**Results for films that contain nickel: density of states near the Fermi level and work function**

We calculated density of states near the Fermi level and work function for 14 films that contain nickel with PBE in VASP, and the results are collected in the table below. The crystal structures had been relaxed beforehand with PBEsol.

| crystal | crystal structure | film | DOS within 0.2 eV of the Fermi level (states/eV per atom) | work function (eV) |
|---|---|---|---|---|
| NiRuSi4(100) | C2/m | 6.2 Å | 0.450 | 5.0 |
| Ni4Mo(001) | I4/m | 3.5 Å | 1.340 | 4.9 |
| Ni2B(101) | I4/mcm | 8.0 Å | 0.616 | 4.8 |
| NiSe(11-20) | R3m | 4.9 Å | 0.730 | 4.8 |
| Al2NiRu(110) | P4/mmm | 4.2 Å | 0.841 | 4.8 |
| Ni2AuSn(110) | Heusler | 8.6 Å | 0.630 | 4.7 |
| CoNiSiGe(010) | Pmn2_1 | 10.5 Å | 0.764 | 4.7 |
| NiPtSiGe(010) | Pmc2_1 | 17.7 Å | 0.400 | 4.7 |
| NiPdSi2(100) | Pmn2_1 | 6.8 Å | 0.431 | 4.6 |
| NiGe(100) | Pnma | 10.6 Å | 0.439 | 4.6 |
| NiRuGe2(001) | P2_1 | 14.2 Å | 0.533 | 4.5 |
| CdNiSnPb(10-10) | – | 7 Å, Pb at the surface | 0.741 | 3.9 |
| Fe3Ni2(0001) | R-3m | 8.1 Å | 1.273 | 3.8 |
| MgNi(110) | CsCl type | 8.5 Å | 0.497 | 3.8 |

Ni4Mo(001) comes out on top for density of states near the Fermi level with 1.340 states/eV per atom, while NiPtSiGe(010) sits at the bottom with 0.400 states/eV per atom. We could not find any clear link between density of states near the Fermi level and work function in these results.